# Computed minimum direct gap and density for a set of crystals that contain selenium

The table below lists the minimum direct gap and density of 6 crystals that contain selenium, calculated with PBEsol+D3(BJ) in Quantum ESPRESSO.

| crystal | structure | minimum direct gap (eV) | density (g/cm³) |
|---|---|---|---|
| Zn4Te3Se | Pmm2 | 1.1 | 5.874 |
| Mg4Te3Se | Pmm2 | 2.1 | 3.836 |
| ZnCdSe2 | P-4m2 | 0.8 | 5.741 |
| Cd4Te3Se | Pmm2 | 0.5 | 5.989 |
| Ag2Se | Pn-3m | 1.5 | 5.805 |
| Al4SeCN2 | I-42m | 0.3 | 3.662 |

The largest minimum direct gap in the table belongs to Mg4Te3Se, at 2.1 eV, and the smallest to Al4SeCN2, at 0.3 eV. There is no obvious connection between the density and the minimum direct gap of these crystals.